# The formation energy, density and volume per atom of crystals of two elements

The table below lists the formation energy, density and volume per atom of 9 crystals of two elements, all of which were calculated with r2SCAN in the unnamed plane-wave code.

| crystal | structure | formation energy (eV/atom) | density (g/cm³) | volume per atom (Å³) |
|---|---|---|---|---|
| Ni5Sn | R32 | 0.00 | 9.62 | 11.9 |
| Fe3As | Pm-3n | −0.03 | 8.14 | 12.4 |
| Ru3As | Pm-3n | 0.57 | 11.08 | 14.2 |
| ThSi2 | I4_1/amd | −0.62 | 7.77 | 20.5 |
| Ti2In5 | P4/mbm | −0.24 | 7.40 | 21.5 |
| NaS | P-62m | −1.02 | 2.05 | 22.3 |
| AuCl | I4_1/amd | −0.32 | 7.46 | 25.9 |
| HgSe | P6_3/mmc | −0.15 | 7.92 | 29.3 |
| Sr2As | I4/mmm | −1.06 | 4.23 | 32.7 |

The formation energy and the density appear to be linked, since a higher formation energy generally comes with a higher density in this set. One exception can be seen when comparing Ti2In5 with ThSi2. Although Ti2In5 has the higher formation energy (−0.24 eV/atom against −0.62 eV/atom), its density of 7.40 g/cm³ is lower than that of ThSi2, which is 7.77 g/cm³. The two ends of the range of formation energy are Ru3As, with the highest formation energy of 0.57 eV/atom, and Sr2As, with the lowest formation energy of −1.06 eV/atom.